## Formation energy, elastic constant C12 and mean nearest-neighbour distance of crystals of space group P-3m1

The table below lists the formation energy, elastic constant C12 and mean nearest-neighbour distance of 10 crystals of space group P-3m1, all calculated with PET-OMat-S in UPET.

| crystal | formation energy (eV/atom) | C12 (GPa) | mean nearest-neighbour distance (Å) |
|---|---|---|---|
| Zn2SnTe2Se | −0.26 | 40.1 | 2.88 |
| CdAuSn2 | −0.10 | 36.3 | 2.87 |
| InCuSn2 | 0.02 | 37.4 | 2.78 |
| CdNiSn2 | −0.12 | 42.9 | 2.69 |
| PtRu4 | 0.00 | 179.1 | 2.65 |
| Ta2NbP3 | −0.47 | 109.7 | 2.53 |
| VMnAs2 | −0.33 | 61.1 | 2.50 |
| Co3Cu | 0.03 | 126.1 | 2.46 |
| Ti4Ta2CN | −0.68 | 283.0 | 2.32 |
| Ti2NbVCr2N6 | −1.06 | 161.4 | 2.09 |

Crystals with a higher elastic constant C12 mostly have a smaller mean nearest-neighbour distance. The trend does not hold for PtRu4 and VMnAs2. The elastic constant C12 of PtRu4 (179.1 GPa) exceeds that of VMnAs2 (61.1 GPa), while the mean nearest-neighbour distance of PtRu4 (2.65 Å) is larger than the 2.50 Å of VMnAs2. Between CdAuSn2, at 36.3 GPa, and Ti4Ta2CN, at 283.0 GPa, lie the elastic constants C12 of all the other crystals. These calculations do not show whether all of these crystals can actually be made, and some of them exist only on paper.